We calculated the density and volume per atom of 13 crystals of space group I4/mmm with PBE, using VASP 6.6.1. The table collects the results. The column with the mean atomic mass needs no calculation. The formula fixes it.

```
crystal,mean atomic mass (u),density (g/cm³),volume per atom (Å³)
Al2BN3,17.80,3.89,7.6
TiC3,20.98,4.19,8.3
RuC2,41.70,8.13,8.5
TiC2,23.96,4.13,9.6
In3B2H3,46.14,5.51,13.9
Pd2Ru,104.64,11.64,14.9
Li2V,21.61,2.23,16.1
Ti2Nb2Ge,70.84,6.38,18.4
Si2GeP3,36.95,3.32,18.5
GeSn2N2,67.61,5.78,19.4
Al2Te,60.52,4.71,21.4
Ba3Al,109.74,4.23,43.1
Cs3S,107.70,3.96,45.2
```

Crystals with a higher mean atomic mass mostly have a larger volume per atom too. Li2V and RuC2 are one counterexample. The mean atomic mass of RuC2 (41.70 u) is higher than that of Li2V (21.61 u), but the volume per atom of RuC2 (8.5 Å³) is smaller than that of Li2V (16.1 Å³). The same thing happens with Pd2Ru and Si2GeP3. The mean atomic mass of Pd2Ru is higher (104.64 u against 36.95 u), but its volume per atom, 14.9 Å³, is smaller than that of Si2GeP3, which is 18.5 Å³. The volume per atom ranges from 7.6 Å³ for Al2BN3 up to 45.2 Å³ for Cs3S. Split the table: 3 crystals contain carbon. Their mean volume per atom is 8.8 Å³, against 21.9 Å³ for the rest.

PBE usually gives volumes slightly larger than measured, and so densities slightly too low.